## Values of formation energy, density of states near the Fermi level and mean nearest-neighbour distance for crystals of space group P6_3/mmc

The following table covers 8 crystals of space group P6_3/mmc. It shows their calculated formation energy, density of states near the Fermi level and mean nearest-neighbour distance, obtained with r2SCAN in VASP.

\begin{tabular}{lrrr}
\hline
crystal & formation energy (eV/atom) & DOS within 0.2 eV of the Fermi level (states/eV per atom) & mean nearest-neighbour distance (Å) \\
\hline
AlAu2 & -0.250 & 0.220 & 2.68 \\
NaCuAs & -0.298 & 0.652 & 2.60 \\
Pt2Ge & -0.211 & 0.443 & 2.56 \\
Al3Pt & -0.530 & 0.396 & 2.51 \\
Ti2InN & -1.227 & 0.533 & 2.32 \\
Ni2Si & -0.489 & 0.537 & 2.31 \\
Ti3C2 & -0.863 & 0.323 & 2.09 \\
ScBC & -0.694 & 0.118 & 1.95 \\
\hline
\end{tabular}

Of all the crystals here, Pt2Ge has the highest formation energy, with -0.211 eV/atom. The lowest formation energy is found for Ti2InN, with -1.227 eV/atom. On the whole, a higher formation energy goes with a larger mean nearest-neighbour distance in this table. A few crystals may not follow this. Not every pair fits. Compare ScBC (formation energy -0.694 eV/atom, mean nearest-neighbour distance 1.95 Å) with Ti2InN (formation energy -1.227 eV/atom, mean nearest-neighbour distance 2.32 Å). The formation energy is higher for ScBC, and yet the mean nearest-neighbour distance is smaller.